**Calculated mean nearest-neighbour distance, minimum direct gap and surface energy for a set of films with (010) faces**

I calculated the mean nearest-neighbour distance, minimum direct gap and surface energy of 10 films with (010) faces with r2SCAN in VASP 6.6.1. The results are in the table.

```
crystal          crystal structure    film  mean nearest-neighbour distance (Å)  minimum direct gap (eV)  surface energy (J/m²)
CaCl2(010)                    Pnnm  13.0 Å                                 2.71                     6.02                  0.318
Y2O3(010)                     Pccn   6.1 Å                                 2.21                     3.21                  1.074
ScTaO4(010)                    P-1  15.3 Å                                 1.97                     2.93                  2.091
Zn5Te4Se(010)                   Cm   8.5 Å                                 2.53                     2.31                  0.316
Cd5HgS6(010)                    Cm   6.3 Å                                 2.49                     1.91                  0.479
AlGa2As2P(010)                Imm2  11.9 Å                                 2.38                     1.85                  0.703
KTlO(010)                     C2/m   7.2 Å                                 2.39                     1.72                  0.315
AlIn2As3(010)                 Imm2   6.3 Å                                 2.54                     1.25                  0.665
Al4AsP3(010)                    Cm   5.9 Å                                 2.35                     0.66                  1.052
GaIn2Sb2As(010)               Imm2   6.6 Å                                 2.67                     0.46                  0.541
```

The mean nearest-neighbour distance and the surface energy mostly run opposite: where the mean nearest-neighbour distance is larger, the surface energy tends to be lower. Not every pair follows the tendency. GaIn2Sb2As(010) has a larger mean nearest-neighbour distance than KTlO(010) (2.67 Å against 2.39 Å), yet its surface energy of 0.541 J/m² is higher than the 0.315 J/m² of KTlO(010). The mean nearest-neighbour distance ranges from 1.97 Å for ScTaO4(010) to 2.71 Å for CaCl2(010).